Calculated Poisson's ratio, volume per atom and effective electron mass for crystals that contain arsenic

Below are 9 crystals that contain arsenic with their Poisson's ratio, volume per atom and effective electron mass, each calculated with r2SCAN+D3(BJ) using VASP 6.6.1.

```
crystal     structure  Poisson's ratio  volume per atom (Å³)  electron mass (mₑ)
Al4Sb3As        P-43m           0.2618                27.374                0.18
AsPTe3           C2/m           0.2339                27.914                0.13
Be2AsI           P3m1           0.2489                21.782                0.40
Al2SbAs         P-4m2           0.2602                25.715                0.19
As2O3           Fd-3m           0.1827                16.232                1.31
AlAs      zinc blende           0.2577                22.565                0.31
MgSiAs2         I-42d           0.2963                22.995                0.34
MgSnAs2         I-42d           0.3057                27.167                0.09
MgGeAs2         I-42d           0.2969                24.257                0.11
```

Crystals with a larger effective electron mass mostly have a lower Poisson's ratio. One exception: MgSiAs2 has a larger effective electron mass than AsPTe3 (0.34 mₑ against 0.13 mₑ), while its Poisson's ratio is higher (0.2963 against 0.2339). Moving one element down its group gives MgSiAs2 0.2963, MgGeAs2 0.2969, MgSnAs2 0.3057. The Poisson's ratio rises throughout.